The table that follows gathers 16 films that contain silicon together with their band gap and ionisation energy. The values are not measured but calculated, with HSE06 as implemented in VASP 6.6.1. I did not relax the structures with the method used for the properties but beforehand, with PBE.

| crystal | crystal structure | film | band gap (eV) | ionisation energy (eV) |
|---|---|---|---|---|
| SrCaAl4Si4(11-20) | – | 8 Å, Sr at the surface | 0.8 | 3.69 |
| Si3Sn(11-20) | P3m1 | 12.2 Å, H-capped | 1.4 | 4.76 |
| Mg2SiSnN4(100) | I-4 | 4.7 Å | 1.6 | 5.03 |
| TiSiC2(11-20) | P3m1 | 6.4 Å | 1.7 | 4.95 |
| SiGe3Sn2(010) | Cm | 6.4 Å, H-capped | 1.9 | 5.13 |
| SiSn(100) | Pmm2 | 6.4 Å, H-capped | 2.0 | 5.10 |
| SiGe3(11-20) | P3m1 | 8.0 Å, H-capped | 2.1 | 5.13 |
| Si3GeSn2(11-20) | P3m1 | 6.3 Å, H-capped | 2.1 | 5.21 |
| SiGe2(100) | Pmn2_1 | 6.0 Å, H-capped | 2.3 | 5.15 |
| MgSiP2(010) | Pna2_1 | 4.0 Å | 2.4 | 6.41 |
| Si2Sn(11-20) | P-3m1 | 4.1 Å, H-capped | 2.7 | 5.53 |
| Si3Ge(010) | P2_1/m | 5.8 Å, H-capped | 2.8 | 5.61 |
| SiC(110) | zinc blende | 9.3 Å, H-capped | 3.0 | 5.73 |
| MgSiN2(010) | Pna2_1 | 6.5 Å | 3.9 | 6.25 |
| Si2N2O(010) | Cmc2_1 | 5.5 Å | 3.9 | 7.27 |
| SiO2(001) | P4_12_12 | 8.9 Å | 5.3 | 9.35 |

I find that ionisation energy and band gap tend to rise together: where the ionisation energy is higher, the band gap is usually larger as well. I note an exception in MgSiP2(010) and Si3Ge(010). Although MgSiP2(010) has a higher ionisation energy (6.41 eV) than Si3Ge(010) (5.61 eV), its band gap of 2.4 eV is smaller than the 2.8 eV found for Si3Ge(010). The band gap ranges from 0.8 eV for SrCaAl4Si4(11-20) to 5.3 eV for SiO2(001).